# Calculated density, formation energy and volume per atom of crystals that contain cadmium

This table contains calculated density, formation energy and volume per atom for 13 crystals that contain cadmium. Method: MACE-MPA-0. Code: MACE 0.3.16. Unlike the other columns, the mean atomic mass requires no calculation beyond the formula.

```
crystal     structure  density (g/cm³)  formation energy (eV/atom)  volume per atom (Å³)  mean atomic mass (u)
CdTiO3         Pmc2_1            6.051                     -2.3820                 11.43                  41.7
CdPb3Te2S2     P4/mmm            7.229                     -0.3829                 30.24                 131.7
Mg2CdO3          Immm            5.218                     -2.1995                 11.09                  34.8
CdCu2SiO4        Ama2            5.465                     -1.3133                 12.60                  41.4
ZrCdCu2       Heusler            8.281                     -0.1472                 16.58                  82.7
AlCdS2Cl         P2/m            3.318                     -0.7842                 23.92                  47.8
CdCu2SnO4        P312            6.022                     -1.1474                 14.55                  52.8
CdCuSeSO8          Cm            4.261                     -1.1131                 13.48                  34.6
Cd2AsH         P4/mmm            6.691                      0.1375                 18.66                  75.2
Mg2CdSnO4      P4/mmm            5.535                     -1.6991                 12.89                  43.0
Nb2Cd3P4        P-43m            5.261                     -0.0778                 22.69                  71.9
CdCoB2           Amm2            7.088                      0.2836                 11.30                  48.2
NbAlCd2S6          R3            4.201                     -0.7124                 21.23                  53.7
```

- No crystal in the table exceeds CdCoB2 in formation energy (0.2836 eV/atom), and none falls below CdTiO3 (-2.3820 eV/atom).
- The table shows a broad positive relation between mean atomic mass and formation energy: a higher mean atomic mass usually accompanies a higher formation energy.
- Counter to this, CdPb3Te2S2 combines a higher mean atomic mass than CdCoB2 (131.7 u against 48.2 u) with a lower formation energy (-0.3829 eV/atom against 0.2836 eV/atom).
- Mg2CdO3 and CdCuSeSO8 have almost the same mean atomic mass (34.8 u and 34.6 u) but clearly different formation energy (-2.1995 eV/atom and -1.1131 eV/atom).